Table of density of states near the Fermi level and maximum shift of a host atom for nitrogen interstitials

For 12 nitrogen interstitials, density of states near the Fermi level and maximum shift of a host atom were calculated with PBE using VASP and are tabulated below.

```
crystal  crystal structure                            defect  DOS within 0.4 eV of the Fermi level (states/eV per atom)  max. shift of a host atom (Å)
Ni                     fcc  N interstitial, cell of 28 atoms                                                      1.525                           0.07
AlRu             CsCl type  N interstitial, cell of 33 atoms                                                      0.673                           0.34
W                      bcc  N interstitial, cell of 33 atoms                                                      0.533                           0.34
TiN              rock salt  N interstitial, cell of 33 atoms                                                      0.398                           0.65
Hf2S              P6_3/mmc  N interstitial, cell of 25 atoms                                                      0.391                           0.10
Cu3Au           Cu3Au type  N interstitial, cell of 33 atoms                                                      0.328                           0.10
AlCu                  R-3m  N interstitial, cell of 33 atoms                                                      0.320                           0.17
Cu                     fcc  N interstitial, cell of 28 atoms                                                      0.317                           0.11
MgAu             CsCl type  N interstitial, cell of 33 atoms                                                      0.293                           0.56
TaSi2               P6_222  N interstitial, cell of 28 atoms                                                      0.278                           0.32
TaNbN2                Imm2  N interstitial, cell of 33 atoms                                                      0.136                           0.64
Be                     hcp  N interstitial, cell of 37 atoms                                                      0.100                           0.26
```

Here the maximum shift of a host atom says little about the density of states near the Fermi level. The density of states near the Fermi level ranges from 0.100 states/eV per atom for the N interstitial in Be to 1.525 states/eV per atom for the N interstitial in Ni.